## Calculated minimum direct gap and volume per atom of crystals that contain oxygen

Below are the minimum direct gap and volume per atom of 7 crystals that contain oxygen. They come from PBEsol calculations in VASP.

| crystal | minimum direct gap (eV) | volume per atom (Å³) |
|---|---|---|
| ZrTiO4 (P4/mmm) | 1.4 | 10.013 |
| Li2NbSbO6 (P4/m) | 2.3 | 11.216 |
| ZrHf2TiO8 (Immm) | 2.7 | 11.932 |
| Mg2CrSeO8 (Amm2) | 2.6 | 12.139 |
| NaLaTiO4 (I4mm) | 2.2 | 12.721 |
| NbAsO5 (P4/nmm) | 3.3 | 12.986 |
| CsSbP2O8 (P-3) | 3.3 | 15.651 |

For volume per atom, CsSbP2O8 stands at the top with 15.651 Å³. ZrTiO4 stands at the bottom with 10.013 Å³. A trend links the two properties. When the minimum direct gap is larger, the volume per atom is usually larger as well. Compare ZrHf2TiO8 with NaLaTiO4. The minimum direct gap of ZrHf2TiO8 is larger, at 2.7 eV against 2.2 eV. But its volume per atom is smaller, at 11.932 Å³ against 12.721 Å³.